### Crystals that contain titanium, density, volume per atom and density of states near the Fermi level

Below are density, volume per atom and density of states near the Fermi level of 12 crystals that contain titanium, calculated with r2SCAN+rVV10 using VASP 6.6.1.

| crystal | density (g/cm³) | volume per atom (Å³) | DOS within 0.2 eV of the Fermi level (states/eV per atom) |
|---|---|---|---|
| TiNb3N4 (R-3m) | 7.65 | 10.383 | 0.439 |
| ZrTiN2 (P-6m2) | 6.45 | 10.760 | 0.279 |
| TiSiC2 (Pmm2) | 3.69 | 11.237 | 0.343 |
| Ti3C2 (R-3m) | 4.63 | 12.016 | 0.520 |
| TiCo2Ge (Heusler) | 8.13 | 12.165 | 0.206 |
| TiRh7 (Fm-3m) | 11.59 | 13.761 | 0.828 |
| TiRh (CsCl type) | 8.51 | 14.709 | 1.387 |
| Ti3NbSi2Ge2 (Pmmm) | 5.84 | 15.556 | 0.530 |
| TiAl (P-3m1) | 3.75 | 16.552 | 0.693 |
| TiMoSe4 (P-3m1) | 6.02 | 21.143 | 0.309 |
| TiTaSe4 (P-3m1) | 6.82 | 22.114 | 0.413 |
| TiSnTe4 (P3m1) | 6.12 | 30.611 | 0.418 |

In this set, the volume per atom shows no clear trend with the density of states near the Fermi level.